### Calculated band gaps for crystals that contain oxygen

The table lists 13 crystals that contain oxygen together with their band gaps, as calculated with PBEsol in FLEUR. For the geometry, we relied on structures relaxed earlier with HSE06. The mean atomic mass needs no calculation, since the formula fixes it.

```
crystal	structure	mean atomic mass (u)	band gap (eV)
BaSrO2	P-3m1	64.2	2.62
Sr2CuAuO4	C2/m	62.5	1.23
VAuO3	R-3	59.2	0.37
WO3	P6/mmm	58.0	0.64
Ba2TiSnO6	Fm-3m	53.7	3.01
HfVSn2O8	Immm	49.6	0.00
TiSn3O8	Immm	44.3	1.96
Sr2ScRuO6	Fm-3m	41.7	0.00
ZrO2	P2_1/c	41.1	3.65
Ga2O3	R-3c	37.5	2.75
Mg5HgO6	P-6m2	34.8	0.00
NbAlO4	P2_12_12	30.6	2.35
BeO	P4_2/mnm	12.5	7.17
```

We see no clear relation between the mean atomic mass and the band gap in this table. With a mean atomic mass of 41.7 u for Sr2ScRuO6 and 41.1 u for ZrO2, the two are close, yet the band gap is 0.00 eV for Sr2ScRuO6 and 3.65 eV for ZrO2.